I ran rev-vdW-DF2 calculations in Quantum ESPRESSO 7.5 for 17 crystals of three elements, and the table collects the resulting shear modulus and elastic constant C44.

```
crystal                   shear modulus (GPa)  C44 (GPa)
PbIBr (P3m1)                                7        6.5
KZnF3 (cubic perovskite)                   36       33.3
SnIBr (P3m1)                                8        7.3
SiBiTe3 (P-31m)                            12        9.4
KCdF3 (cubic perovskite)                   22       13.5
MgPbO2 (P4mm)                              14        1.5
InGeTe3 (P-31m)                            14        8.9
La2GeI2 (R-3m)                             14        9.9
GeBiTe3 (P-31m)                            13       10.9
CdH2O2 (P-3m1)                             23       18.0
AlSiTe (R-3m)                              21       12.0
MgH2O2 (P-3m1)                             40       27.3
TaWTe4 (P-6m2)                             27       16.3
Si3SnO6 (R3)                               26        5.2
WMoS4 (P-6m2)                              42       16.9
P2Te2Se (R-3m)                             26       18.9
MoTeSe (P6_3mc)                            33       18.9
```

I see a general tendency for the elastic constant C44 to be higher when the shear modulus is higher. It is a tendency, not a law. Si3SnO6 and GeBiTe3 break the pattern. With 26 GPa, Si3SnO6 has the higher shear modulus (against 13 GPa for GeBiTe3), while its elastic constant C44 of 5.2 GPa is lower than the 10.9 GPa of GeBiTe3.